The following table gathers 8 crystals that contain calcium, together with their band gaps as calculated at the LDA level in SIESTA 5.4.2. Before these calculations, all structures were relaxed with a different method, PBE. The mean atomic mass in the table is not a result of the calculations, since it follows directly from the chemical formula.

\begin{tabular}{lrr}
\hline
crystal & mean atomic mass (u) & band gap (eV) \\
\hline
BaCaTiNbO6 (P4mm) & 41.42 & 0.000 \\
CaZrO3 (Pnma) & 35.86 & 3.868 \\
Ca3GeO (Pm-3m) & 41.77 & 0.000 \\
SrCaTiO4 (I4mm) & 34.22 & 1.807 \\
SrCaZr2Nb4O16 (C2) & 39.07 & 3.017 \\
Ca2NbBiO6 (P4/mmm) & 47.80 & 0.000 \\
SrCaTaVO6 (Pmmm) & 45.56 & 0.000 \\
Ca4TaNbAl2O12 (I4/mmm) & 34.01 & 1.280 \\
\hline
\end{tabular}

On the whole, the band gap falls as the mean atomic mass rises: where the mean atomic mass is higher, the band gap is usually smaller. You can see an exception in CaZrO3 and Ca4TaNbAl2O12: CaZrO3 has the higher mean atomic mass of the two, 35.86 u compared with 34.01 u, and still its band gap (3.868 eV) is larger than that of Ca4TaNbAl2O12 (1.280 eV).